This table gives the density and mean nearest-neighbour distance of 9 crystals of space group Imm2 that contain platinum, as obtained from PET-MAD-S 1.6 calculations carried out in UPET. The mean atomic mass in the table is not a result of the calculations. It follows directly from the chemical formula.

```
crystal        density (g/cm³)  mean atomic mass (u)  mean nearest-neighbour distance (Å)
PtIr3                     22.0                 192.9                                 2.72
PtRu3                     14.9                 124.6                                 2.66
PtRh3                     14.7                 126.0                                 2.71
MgZn2InPt2                11.1                 110.0                                 2.68
PtReTe2S2                  8.1                 116.8                                 2.47
TiAl8Co4NiPt2              7.6                  59.3                                 2.47
Ba4LiAuPt2As4              7.5                 120.3                                 2.84
PdPtBr8                    5.7                  94.1                                 2.46
PdPtCl8                    4.3                  58.5                                 2.30
```

In most cases, a higher density goes together with a higher mean atomic mass. A comparison of MgZn2InPt2 with Ba4LiAuPt2As4 runs against this tendency: MgZn2InPt2 has a higher density (11.1 g/cm³ against 7.5 g/cm³), and yet its mean atomic mass, 110.0 u, is lower than the 120.3 u of Ba4LiAuPt2As4. Its heavier atoms would make Ba4LiAuPt2As4 denser, but its volume per atom of 26.5 Å³, against 16.4 Å³ for MgZn2InPt2, more than offsets this. Density is mean atomic mass divided by volume per atom, which explains the result completely. The highest density in the table belongs to PtIr3, with 22.0 g/cm³, and the lowest density to PdPtCl8, with 4.3 g/cm³. The density hardly distinguishes TiAl8Co4NiPt2 (7.6 g/cm³) from Ba4LiAuPt2As4 (7.5 g/cm³), but the mean atomic mass does: 59.3 u against 120.3 u.